For 11 crystals of three elements, the densities of states near the Fermi level were calculated at the PBEsol level using Quantum ESPRESSO. The results are collected in the following table. The mean atomic mass is not a result of the calculations. It follows directly from the chemical formula.

| crystal | structure | mean atomic mass (u) | DOS within 0.2 eV of the Fermi level (states/eV per atom) |
|---|---|---|---|
| La2AuPt | Amm2 | 167.5 | 0.8 |
| SrIn2Pt | Cmcm | 128.1 | 0.4 |
| GePb3C2 | P3m1 | 119.7 | 0.2 |
| WMoGe2 | P-3m1 | 106.3 | 0.5 |
| La2AsN | P4/nmm | 91.7 | 0.2 |
| HfNbN2 | Pmmn | 74.9 | 0.3 |
| Ga3As2N | Imm2 | 62.2 | 0.0 |
| Na2Mg5Sn3 | I4/mmm | 52.4 | 0.3 |
| Ni5Si3Ge2 | C2/m | 52.3 | 0.5 |
| TiCoO3 | R-3 | 31.0 | 0.7 |
| Na6SeC | R-3m | 28.6 | 0.5 |

The density of states near the Fermi level and the mean atomic mass show no clear relation in this table.